Calculated mean nearest-neighbour distance, density and formation energy of crystals that contain barium

For 21 crystals that contain barium, the mean nearest-neighbour distance, density and formation energy were calculated with PBE using GPAW 26.7.0, and the results are given in the following table. The column of mean atomic mass followed from the formula alone and was not part of the calculated results.

```
crystal               mean nearest-neighbour distance (Å)  mean atomic mass (u)  density (g/cm³)  formation energy (eV/atom)
BaLi2Si (Pmmn)                                     2.8702                  44.8              3.0                      -0.283
BaAl2Si2 (Pnma)                                    2.6900                  49.5              3.5                      -0.308
BaCaCl2F2 (Imma)                                   2.6654                  47.7              3.7                      -3.190
Ba3Sr3Ge2S2 (P-4m2)                                3.0743                  88.4              3.8                      -0.845
BaNaIn3P4 (P-43m)                                  2.6907                  69.9              3.9                      -0.265
BaICl (half-Heusler)                               3.4416                  99.9              4.0                      -2.216
BaB2H2 (P-3m1)                                     1.4581                  32.2              4.7                       0.104
BaCaAl2Ga6 (C222)                                  2.7780                  65.0              4.9                      -0.354
BaSrTi2O6 (R3m)                                    2.0580                  41.7              5.4                      -3.087
BaHfAl4 (F-43m)                                    2.9746                  70.6              5.5                      -0.057
Ba3PbTe4 (Pm-3m)                                   3.4854                 141.2              5.5                      -1.412
BaTiTe3 (P6_3/mmc)                                 2.9935                 113.6              5.8                      -1.069
BaCaYBiO6 (F-43m)                                  2.2920                  57.1              6.0                      -2.306
Ba2VSiO6 (P4/mmm)                                  2.0712                  45.0              6.3                      -2.517
Ba2NbCoO6 (P4/mmm)                                 2.1513                  52.2              6.4                      -2.376
Ba2SrHfTi2O9 (Cmmm)                                2.1646                  52.0              6.4                      -3.141
BaGa4Cu3 (P4/mmm)                                  2.6740                  75.9              6.5                      -0.194
Ba2VMoO6 (P4/mmm)                                  2.1730                  51.8              6.6                      -2.504
BaZr2PbO6 (Amm2)                                   2.1743                  62.3              6.9                      -2.880
Ba2TaSbO6 (P4/mmm)                                 2.2466                  67.3              7.2                      -2.418
BaZrIr6Si4 (P6/mmm)                                2.5673                 124.5             12.3                      -0.604
```

The mean nearest-neighbour distance ranged from 1.4581 Å for BaB2H2 to 3.4854 Å for Ba3PbTe4. The mean nearest-neighbour distance and the mean atomic mass generally rose together: a larger mean nearest-neighbour distance mostly went with a higher mean atomic mass. This tendency did not hold for BaLi2Si and BaZr2PbO6. Although BaLi2Si had the larger mean nearest-neighbour distance (2.8702 Å against 2.1743 Å), its mean atomic mass of 44.8 u was lower than the 62.3 u of BaZr2PbO6.